Effective electron mass, minimum direct gap and mean nearest-neighbour distance of crystals that contain arsenic

The table lists effective electron mass, minimum direct gap and mean nearest-neighbour distance for 14 crystals that contain arsenic, calculated with r2SCAN+rVV10 in the unnamed plane-wave code.

| crystal | structure | electron mass (mₑ) | minimum direct gap (eV) | mean nearest-neighbour distance (Å) |
|---|---|---|---|---|
| Li2BiAsO6 | R3 | 0.51 | 2.31 | 1.9101 |
| SnAsBr | P3m1 | 0.38 | 1.14 | 2.7599 |
| Ga2B2AsN3 | Pmm2 | 0.36 | 1.39 | 1.7086 |
| Al2AsP | P3m1 | 0.32 | 2.55 | 2.3929 |
| Al4As3P | Amm2 | 0.30 | 1.71 | 2.4129 |
| BAs | zinc blende | 0.28 | 3.44 | 2.0677 |
| Al4SbAsP2 | I-42m | 0.28 | 1.37 | 2.4357 |
| Ga2AsP | P3m1 | 0.18 | 1.46 | 2.3800 |
| Ga6AsN5 | R32 | 0.13 | 0.41 | 1.8949 |
| Al3GaInAs5 | R3m | 0.10 | 0.96 | 2.4630 |
| As2Te2Se | R-3m | 0.10 | 0.65 | 2.8032 |
| Ga3SbAsP | Imm2 | 0.07 | 0.71 | 2.4530 |
| In5As3P2 | R3m | 0.03 | 0.42 | 2.5822 |
| In3As2P | Imm2 | 0.03 | 0.41 | 2.5786 |

Mean effective electron mass: 0.05 mₑ for the 3 crystals that contain indium, 0.26 mₑ for the others. Crystals with a larger minimum direct gap mostly have a larger effective electron mass, with some exceptions. One exception: the minimum direct gap of BAs is larger than that of SnAsBr, 3.44 eV against 1.14 eV, yet its effective electron mass, 0.28 mₑ, is smaller than 0.38 mₑ. Ga3SbAsP is another exception: its minimum direct gap is larger than that of Ga6AsN5 (0.71 eV against 0.41 eV), yet its effective electron mass is smaller (0.07 mₑ against 0.13 mₑ).